**Project table of films that contain oxygen with minimum direct gap and surface energy**

We ran LDA calculations in CP2K on 10 films that contain oxygen and collected their minimum direct gap and surface energy in the table below.

| crystal | crystal structure | film | minimum direct gap (eV) | surface energy (J/m²) |
|---|---|---|---|---|
| SiGeO4(001) | P2_1/c | 9.3 Å | 2.56 | 2.195 |
| ZrSO(001) | P2_13 | 8.5 Å | 2.10 | 1.731 |
| ZnO(110) | zinc blende | 11.3 Å | 1.09 | 1.233 |
| MgZn2CdO4(11-20) | P3m1 | 4.9 Å | 1.57 | 1.220 |
| MgSnO3(0001) | R-3 | 18.8 Å | 3.07 | 1.217 |
| Mg3Zn2O5(010) | Immm | 4.2 Å | 2.22 | 1.101 |
| ScAsO4(110) | I4_1/amd | 4.8 Å | 3.30 | 1.056 |
| TiSnO4(010) | Cmmm | 13.3 Å | 1.85 | 0.954 |
| NaNO2(010) | Imm2 | 5.4 Å | 2.45 | 0.511 |
| CsKO(110) | half-Heusler | 4.7 Å | 0.96 | 0.213 |

We see no clear connection between the surface energy and the minimum direct gap in these crystals.